For 13 crystals that contain aluminium we have calculated the minimum direct gaps with mBJ, using VASP 6.6.1, and the results are collected in the following table. A word on the structures: they were relaxed with r2SCAN before the calculations reported here. The mean atomic mass in the table is not a result of the calculations. It follows directly from the formula.

```
crystal,structure,minimum direct gap (eV),mean atomic mass (u)
ScAlBN3,P3m1,3.9,21
TaAlPb2O6,Pmm2,2.4,72
Al4AsP3,I-42m,2.3,34
LuScAlInO6,R3,5.4,46
Rb2KAlF6,Fm-3m,10.5,35
AlO,I4/mmm,4.8,21
AlGaIn2O6,Cm,3.9,42
YAlBN3,P3m1,3.1,28
AlGa5As6,Cm,1.5,69
AlInAg2Te4,I-4,1.4,108
Al2InAs3,Imm2,1.9,66
AlIn2BAs4,Cm,0.2,71
Al2InSb3,Imm2,1.4,89
```

Crystals with a higher mean atomic mass tend to have a smaller minimum direct gap, though the rule is not without exceptions. The tendency does not hold for LuScAlInO6 and YAlBN3. Here the crystal with the higher mean atomic mass, LuScAlInO6 (46 u against 28 u), has the larger minimum direct gap: 5.4 eV against 3.1 eV. Of all the crystals in the table, Rb2KAlF6 has the largest minimum direct gap, 10.5 eV, and AlIn2BAs4 the smallest, 0.2 eV. Whether all of these crystals can be made is not something a calculation of this kind can show, and some are known only on paper.